## Computed surface energy, minimum direct gap and electron affinity of selected films with (11-20) faces

This entry collects calculated values of the surface energy, minimum direct gap and electron affinity for 17 films with (11-20) faces. All calculations were carried out in GPAW 26.7.0 at the PBEsol level.

| crystal | crystal structure | film | surface energy (J/m²) | minimum direct gap (eV) | electron affinity (eV) |
|---|---|---|---|---|---|
| ZnSiN2(11-20) | P3m1 | 4.6 Å | 1.5 | 1.176 | 4.445 |
| AlInO3(11-20) | R3c | 10.3 Å | 1.4 | 1.849 | 4.804 |
| InCuO2(11-20) | R-3m | 5.0 Å | 1.0 | 0.399 | 4.288 |
| Ga2SbAs(11-20) | R3m | 10.4 Å | 0.6 | 0.514 | 4.253 |
| LiGaS2(11-20) | P3m1 | 11.4 Å | 0.3 | 1.585 | 4.278 |
| CdSnP2(11-20) | P3m1 | 6.2 Å | 0.6 | 0.464 | 5.151 |
| GaP(11-20) | wurtzite | 5.8 Å | 0.8 | 1.455 | 4.634 |
| BN(11-20) | wurtzite | 12.7 Å | 2.8 | 4.271 | 2.664 |
| CsInO2(11-20) | P6_3/mmc | 5.1 Å | 0.5 | 1.786 | 2.108 |
| MgZnSe2(11-20) | R3m | 8.2 Å | 0.4 | 2.260 | 3.730 |
| AlInSbN(11-20) | P3m1 | 3.9 Å | 0.2 | 1.496 | 3.658 |
| GaCuS2(11-20) | P3m1 | 7.5 Å | 0.3 | 0.979 | 4.307 |
| Na4HgP2(11-20) | R-3m | 12.4 Å | 0.4 | 0.634 | 2.911 |
| ScInO3(11-20) | R3m | 3.4 Å | 1.1 | 2.158 | 3.584 |
| Li2S(11-20) | P6_3/mmc | 3.9 Å | 0.4 | 2.926 | 1.677 |
| Al2O3(11-20) | R3m | 6.0 Å | 1.2 | 4.053 | 2.695 |
| Zn3SeS2(11-20) | P3m1 | 3.9 Å | 0.4 | 2.699 | 3.290 |

Within this table, the minimum direct gap and the surface energy show no clear relation to each other.